### Calculated electron affinity, ionisation energy and minimum direct gap of films with (001) faces

The following table summarises calculated electron affinity, ionisation energy and minimum direct gap for 15 films with (001) faces, obtained with PBE in VASP 6.6.1.

```
crystal,crystal structure,film,electron affinity (eV),ionisation energy (eV),minimum direct gap (eV)
ZnBi2O6(001),P4_2/mnm,5.0 Å,6.24,6.65,0.735
AlInO3(001),C2/m,5.9 Å,5.41,6.44,1.035
SnS2(001),Fd-3m,7.9 Å,5.02,6.00,0.976
NbNO(001),P2_1/c,7.7 Å,4.91,6.63,1.859
MgTa2O6(001),P4_2/mnm,13.9 Å,4.72,7.47,2.774
HfTiO4(001),P2_1/c,10.4 Å,3.93,6.55,2.626
Si(001),diamond,"10.9 Å, H-capped",3.82,5.02,1.203
PbS(001),rock salt,14.7 Å,3.53,4.39,0.860
MgSiO3(001),C2/m,22.2 Å,3.34,6.02,2.682
TaAlO4(001),C2/m,12.4 Å,3.01,6.83,3.912
TlCl(001),rock salt,13.1 Å,2.51,5.56,3.050
LaAsO3(001),P2_1/m,18.2 Å,2.37,5.03,2.723
YTaO4(001),P2_1/c,11.3 Å,2.28,6.11,3.995
LaLuO3(001),P2_1/m,13.3 Å,1.34,4.05,2.748
KF(001),rock salt,5.4 Å,0.90,5.91,5.008
```

Of the crystals listed, KF(001) has the largest minimum direct gap (5.008 eV), while the smallest minimum direct gap belongs to ZnBi2O6(001) (0.735 eV). Sorting the crystals by electron affinity reveals a general tendency for the minimum direct gap to be smaller where the electron affinity is larger. The trend does not hold for every pair. For NbNO(001) the electron affinity is 4.91 eV, larger than the 3.53 eV of PbS(001), but the minimum direct gap of NbNO(001) is 1.859 eV, which is larger than the 0.860 eV found for PbS(001). MgTa2O6(001) and MgSiO3(001) also go against the tendency. Although the electron affinity of MgTa2O6(001) is larger (4.72 eV compared with 3.34 eV for MgSiO3(001)), its minimum direct gap of 2.774 eV is larger than the 2.682 eV found for MgSiO3(001). Taking the 3 crystals that contain tantalum as one group, their mean minimum direct gap comes to 3.560 eV, against 2.125 eV for all other crystals in the table.